# Ionisation energy, minimum direct gap, electron affinity and mean nearest-neighbour distance of films with (001) faces

The table lists the ionisation energy, minimum direct gap, electron affinity and mean nearest-neighbour distance of 9 films with (001) faces. All values were calculated with PBEsol in VASP.

| crystal | crystal structure | film | ionisation energy (eV) | minimum direct gap (eV) | electron affinity (eV) | mean nearest-neighbour distance (Å) |
|---|---|---|---|---|---|---|
| TiO2(001) | rutile | 7.4 Å | 5.70 | 1.630 | 4.16 | 1.87 |
| PtP2(001) | Pa-3 | 5.7 Å | 5.43 | 0.504 | 4.93 | 2.21 |
| ZnP2(001) | P4_12_12 | 18.4 Å | 5.00 | 1.663 | 3.64 | 2.22 |
| LiScTe4(001) | P2_1/c | 7.0 Å | 4.86 | 0.724 | 4.29 | 2.81 |
| HfO2(001) | I4_1/amd | 7.8 Å | 5.98 | 3.842 | 2.27 | 2.05 |
| Na3PS4(001) | I-43m | 10.4 Å | 5.75 | 2.491 | 3.26 | 2.34 |
| SiO2(001) | C2/c | 10.3 Å | 6.73 | 1.926 | 4.80 | 1.59 |
| GeO2(001) | Pbcn | 4.8 Å | 8.31 | 3.407 | 4.91 | 1.75 |
| TaNO(001) | P2_1/c | 5.1 Å | 6.93 | 1.919 | 5.01 | 1.94 |

The range of mean nearest-neighbour distance runs from 1.59 Å for SiO2(001) up to 2.81 Å for LiScTe4(001). The ionisation energy mostly goes down as the mean nearest-neighbour distance goes up. Compare HfO2(001) and TiO2(001). The mean nearest-neighbour distance is 2.05 Å for HfO2(001) and 1.87 Å for TiO2(001), so HfO2(001) has the larger mean nearest-neighbour distance. Still, its ionisation energy of 5.98 eV is higher than the 5.70 eV of TiO2(001).